### Films that contain ruthenium: mean nearest-neighbour distance and work function

Below are the calculated mean nearest-neighbour distance and work function of 9 films that contain ruthenium. The calculations used PBEsol as implemented in VASP 6.6.1.

\begin{tabular}{lrrrr}
\hline
crystal & crystal structure & film & mean nearest-neighbour distance (Å) & work function (eV) \\
\hline
RuW2Mo(010) & – & 9 Å, Ru at the surface & 2.62 & 4.9 \\
BaRu2BiAs(101) & – & 8 Å, Bi at the surface & 2.62 & 4.2 \\
TiNbRu2(110) & P4/mmm & 8.6 Å & 2.60 & 4.5 \\
RuSb2(010) & Pnnm & 16.7 Å & 2.59 & 4.7 \\
BaRu2As2(101) & I4/mmm & 7.8 Å & 2.59 & 4.2 \\
AgRu3(110) & P4/mmm & 7.6 Å & 2.58 & 4.8 \\
NiRuMo(001) & C2/m & 18.0 Å & 2.53 & 4.9 \\
RhRu(11-20) & R-3m & 4.0 Å & 2.49 & 4.6 \\
AlCoRu(100) & I4mm & 7.1 Å & 2.44 & 4.4 \\
\hline
\end{tabular}

Knowing the work function of a crystal in this set says little about its mean nearest-neighbour distance.